### Computed values of minimum direct gap and effective hole mass for crystals of two elements

For 6 crystals of two elements, the minimum direct gap and effective hole mass were calculated with LDA using SIESTA 5.4.2. The results are collected in the following table. Prior to these calculations, all structures had been relaxed using PBE. The mean atomic mass listed in the table is not a calculated result. It follows directly from the chemical formula.

```
crystal       minimum direct gap (eV)  mean atomic mass (u)  hole mass (mₑ)
NaS (P-62m)                     1.519                 27.52           1.019
Si3Ge (P3)                      0.593                 39.22           0.202
Ta3N5 (Cmcm)                    1.319                 76.61           0.526
Si2Ge3 (R3m)                    0.347                 54.81           0.072
Si3N4 (P31c)                    4.507                 20.04           1.357
SiGe (Cm)                       0.824                 50.36           0.122
```

- The effective hole mass ranges from 0.072 mₑ for Si2Ge3 to 1.357 mₑ for Si3N4.
- Crystals with a larger effective hole mass tend to have a larger minimum direct gap as well.
- Comparing Si3Ge with SiGe gives a counterexample. The effective hole mass is larger for Si3Ge (0.202 mₑ against 0.122 mₑ), while the minimum direct gap is smaller (0.593 eV against 0.824 eV).
- For the 3 entries that contain germanium, the effective hole mass averages 0.132 mₑ. The remaining entries average 0.967 mₑ.